For 7 point defects in crystals that contain oxygen, I computed the maximum gap near the Fermi level and change in volume per atom with Quantum ESPRESSO at the PBE level, and the results are collected in the following table.

| crystal | crystal structure | defect | max. gap near the Fermi level (eV) | change in volume (%) |
|---|---|---|---|---|
| KNbO3 | R3m | 14.3% W | 1.62 | −2.99 |
| PbTiO3 | P4mm | 8.33% N | 1.51 | −1.19 |
| MgZn5O6 | P-3m1 | 6.67% Al | 1.15 | 0.73 |
| MgZnO2 | P3m1 | 12.5% Ga | 1.48 | 0.78 |
| TiO2 | Pbcn | F-doped, cell of 24 atoms | 2.56 | 1.27 |
| SrTiO3 | Imma | 8.33% F | 2.10 | 1.29 |
| BaZrO3 | cubic perovskite | 16.7% As | 0.82 | 14.43 |

At 2.56 eV, the maximum gap near the Fermi level of F-doped TiO2 is the largest in the set. The smallest maximum gap near the Fermi level belongs to BaZrO3 with 16.7% As, with 0.82 eV. I find no clear connection between the change in volume per atom and the maximum gap near the Fermi level of these crystals. Crystals that contain titanium, of which there are 3, average 2.06 eV in maximum gap near the Fermi level, while the others average 1.27 eV.